# Minimum direct gap, ionisation energy and electron affinity of films that contain copper

This table presents the minimum direct gap, ionisation energy and electron affinity of 9 films that contain copper. The values were computed with LDA using GPAW. Before the calculations, the structures were relaxed with PBEsol.

```
crystal         crystal structure                     film  minimum direct gap (eV)  ionisation energy (eV)  electron affinity (eV)
LiCuBr2(100)               Pmn2_1                    8.0 Å                    1.727                     4.8                     3.0
Cu2O(111)                   Pn-3m                   12.2 Å                    0.533                     4.8                     4.2
InCuSe2(11-20)                R3m                    8.2 Å                    0.281                     5.1                     4.8
CuInS2(110)                 I-42d                    5.8 Å                    0.894                     5.3                     4.4
MgCu2O3(100)                 Pmmn                    4.0 Å                    0.210                     5.6                     5.4
GaCuSe2(110)                I-42d                    4.0 Å                    1.880                     5.6                     3.8
AlCuSe2(110)                I-42d                    5.9 Å                    0.830                     5.7                     5.1
GaCuS2(11-20)                P3m1                    3.7 Å                    1.980                     5.8                     3.8
Li3Cu2I5(110)                   –  10 Å, Cu at the surface                    1.501                     6.0                     4.5
```

As a rule, those crystals whose minimum direct gap is larger have an electron affinity that is smaller. Not every pair follows the trend. Li3Cu2I5(110), whose minimum direct gap is larger than that of Cu2O(111) (1.501 eV versus 0.533 eV), has an electron affinity of 4.5 eV, which is larger than the 4.2 eV found for Cu2O(111). Of all the entries, GaCuS2(11-20) shows the largest minimum direct gap (1.980 eV) and MgCu2O3(100) the smallest (0.210 eV).